Below are ionisation energy and band gap for 15 films with (11-20) faces that contain phosphorus. Every value is a calculated result. The calculations used HSEsol and were run in VASP. The crystal structures were relaxed beforehand with PBEsol.

\begin{tabular}{lrrrr}
\hline
crystal & crystal structure & film & ionisation energy (eV) & band gap (eV) \\
\hline
Al5As2P3(11-20) & R3m & 3.9 Å & 6.4 & 2.789 \\
AlGaPN(11-20) & P3m1 & 3.5 Å & 6.3 & 3.314 \\
Al2InP3(11-20) & P3m1 & 7.9 Å & 6.1 & 2.024 \\
Al2AsP(11-20) & R3m & 7.9 Å & 6.0 & 1.861 \\
AlInP2(11-20) & R3m & 8.0 Å & 6.0 & 2.052 \\
Al2InAsP2(11-20) & P3m1 & 8.0 Å & 6.0 & 1.919 \\
Al2PN(11-20) & P3m1 & 5.2 Å & 5.9 & 2.267 \\
Ga2AsP(11-20) & R3m & 7.8 Å & 5.6 & 1.684 \\
LiCrPBr(11-20) & P3m1 & 5.3 Å & 5.5 & 1.236 \\
GaInBP3(11-20) & P3m1 & 7.5 Å & 5.5 & 1.519 \\
In4AsP3(11-20) & – & 10 Å, As at the surface & 5.5 & 1.509 \\
In20As3P15N2(11-20) & – & 10 Å, N at the surface & 5.5 & 1.392 \\
Ga3SbAsP(11-20) & P3m1 & 6.1 Å & 5.4 & 0.726 \\
In3SbAsP(11-20) & P3m1 & 8.7 Å & 5.3 & 1.507 \\
Mg3P2(11-20) & P-3m1 & 12.4 Å & 4.7 & 1.586 \\
\hline
\end{tabular}

The ionisation energy ranges from 4.7 eV for Mg3P2(11-20) to 6.4 eV for Al5As2P3(11-20). Crystals with a higher ionisation energy mostly have a larger band gap as well. The tendency does not hold for every pair. For LiCrPBr(11-20), the ionisation energy is higher than for Mg3P2(11-20) (5.5 eV and 4.7 eV), but the band gap is smaller (1.236 eV and 1.586 eV).